For 8 crystals that contain sulfur, the mean nearest-neighbour distance, formation energy and density given here were computed with PET-OMat-S+D3(BJ), using UPET. Unlike the other columns, the mean atomic mass comes from the formula alone and not from the calculations.

```
crystal	structure	mean nearest-neighbour distance (Å)	mean atomic mass (u)	formation energy (eV/atom)	density (g/cm³)
Mg3Se2S	P-3m1	2.654	44	-1.39	3.8
HfSn3S8	C2/m	2.566	66	-0.81	4.9
ZrHf3S8	P2/m	2.538	74	-1.70	5.7
ZrHf2PtS8	P-1	2.474	75	-1.32	6.0
ZrHfSe2S2	P-3m1	2.612	82	-1.52	5.9
In8Te2Se3S3	P3m1	2.667	94	-0.45	5.3
Sb4Se3SI4	Pm	2.793	105	-0.49	5.8
BiSbTe2S	Cm	2.904	124	-0.22	6.9
```

On the whole, the mean nearest-neighbour distance follows the formation energy. Where the formation energy is higher, the mean nearest-neighbour distance is usually larger too. Among the crystals that break the pattern are HfSn3S8 and Mg3Se2S, where a higher formation energy for HfSn3S8 (−0.81 eV/atom against −1.39 eV/atom) goes with a smaller mean nearest-neighbour distance (2.566 Å against 2.654 Å). Another departure from the trend appears with ZrHf2PtS8 and ZrHfSe2S2. Although the formation energy of ZrHf2PtS8 is higher (−1.32 eV/atom compared with −1.52 eV/atom for ZrHfSe2S2), its mean nearest-neighbour distance (2.474 Å) is smaller than that of ZrHfSe2S2 (2.612 Å). Of the crystals in the table, BiSbTe2S has the highest formation energy, at −0.22 eV/atom, and ZrHf3S8 has the lowest, at −1.70 eV/atom. Taking only the 3 crystals that contain zirconium, the formation energy averages −1.51 eV/atom, whereas the others average −0.67 eV/atom.